For 9 crystals of two elements, the densities of states near the Fermi level were calculated with PBEsol, using CP2K. The results are gathered in the table below. These calculations start from structures that had been relaxed with r2SCAN, not with the method used for the values themselves. We should keep in mind that the mean atomic mass is taken from the formula. It is not a calculated result.

```
crystal  structure  DOS within 0.2 eV of the Fermi level (states/eV per atom)  mean atomic mass (u)
NbNi3     P6_3/mmc                                                       0.57                  67.2
Zr2Ni       I4/mcm                                                       1.03                  80.4
Ta3Al5        Pmmm                                                       0.49                  84.7
RhGe         P2_13                                                       0.27                  87.8
TaMo5       P4/mmm                                                       0.54                 110.1
TaPd3     P6_3/mmc                                                       0.49                 125.1
Nb5W3         Cmm2                                                       0.87                 127.0
Ta2Mo3      I4/mmm                                                       0.54                 129.9
La2Sb       I4/mmm                                                       1.33                 133.2
```

Of all the crystals listed, La2Sb has the highest density of states near the Fermi level, at 1.33 states/eV per atom. The lowest density of states near the Fermi level belongs to RhGe, at 0.27 states/eV per atom. Knowing the mean atomic mass of a crystal here tells us little about its density of states near the Fermi level. The 4 crystals that contain tantalum have a mean density of states near the Fermi level of 0.52 states/eV per atom, while the others average 0.81 states/eV per atom.